Listed are 9 crystals that contain vanadium with their density, volume per atom and minimum direct gap, as calculated in VASP with r2SCAN. Unlike the other columns, the mean atomic mass followed directly from the formula.

```
crystal              mean atomic mass (u)  density (g/cm³)  volume per atom (Å³)  minimum direct gap (eV)
VTl3Se4 (I-43m)                       122             6.80                 29.93                    1.833
LuVS4 (I4_1/amd)                       59             4.23                 23.17                    0.929
LuVO4 (I4_1/amd)                       48             6.25                 12.84                    3.322
VAgO3 (R-3)                            41             5.79                 11.87                    1.683
K2TaVO6 (P4/mmm)                       41             5.66                 11.92                    0.909
Cs2CaV4O12 (P4/mmm)                    37             3.46                 17.71                    2.823
VGaO4 (Cmcm)                           31             4.43                 11.52                    3.565
V2MoO8 (Cmm2)                          30             3.78                 13.00                    1.598
V2O5 (Cm)                              26             3.57                 12.08                    1.759
```

The highest density was found for VTl3Se4, at 6.80 g/cm³. The lowest density was that of Cs2CaV4O12, at 3.46 g/cm³. A tendency showed between density and mean atomic mass: the two mostly rose together. Against this tendency, VAgO3 had a higher density than LuVS4 (5.79 g/cm³ and 4.23 g/cm³) but a lower mean atomic mass (41 u and 59 u). Density is the mean atomic mass divided by the volume per atom. For LuVS4 the volume per atom was 23.17 Å³, against 11.87 Å³ for VAgO3, which made LuVS4 less dense despite its heavier atoms.